**Table: lattice parameter c, lattice parameter b and volume per atom for crystals of space group Pmn2_1 that contain hydrogen**

Here I collect 6 crystals of space group Pmn2_1 that contain hydrogen together with their lattice parameter c, lattice parameter b and volume per atom. All values come from my own PET-OMAD-S calculations in UPET.

```
crystal   c (Å)   b (Å)  volume per atom (Å³)
CaPbH4   7.0071  5.9468                12.422
LuHO2    5.4925  4.8520                10.852
YHO2     5.4289  4.7779                11.239
InHO2    5.3010  4.5591                 9.937
GaHO2    4.9094  4.3069                 7.851
AlHO2    4.7104  4.1866                 7.011
```

If I rank the crystals first by lattice parameter c and then by lattice parameter b, I get the same list both times.